### Calculated density of states near the Fermi level and work function of films with (11-20) faces that contain bismuth

Using VASP 6.6.1 with PBE, the density of states near the Fermi level and work function were computed for 9 films with (11-20) faces that contain bismuth. The table below summarises the results.

| crystal | crystal structure | film | DOS within 0.2 eV of the Fermi level (states/eV per atom) | work function (eV) |
|---|---|---|---|---|
| BaHfBiSb(11-20) | R3m | 6.6 Å | 0.860 | 3.34 |
| Bi(11-20) | R-3m | 4.6 Å | 0.343 | 4.03 |
| SnBi2(11-20) | – | 14 Å, Sn at the surface | 0.489 | 4.08 |
| AlInBi2(11-20) | R-3m | 8.5 Å | 0.577 | 4.15 |
| SnBi2Sb(11-20) | – | 9 Å, Sn at the surface | 0.469 | 4.27 |
| PdPtBiSb(11-20) | P3m1 | 8.5 Å | 0.368 | 4.28 |
| CuAuSnBi(11-20) | P3m1 | 8.9 Å | 0.444 | 4.37 |
| ZnSnBi2(11-20) | R3m | 7.0 Å | 0.611 | 4.42 |
| RuBiO3(11-20) | R3c | 8.7 Å | 0.705 | 4.59 |

Knowing the density of states near the Fermi level of a crystal in this table gave little indication of its work function.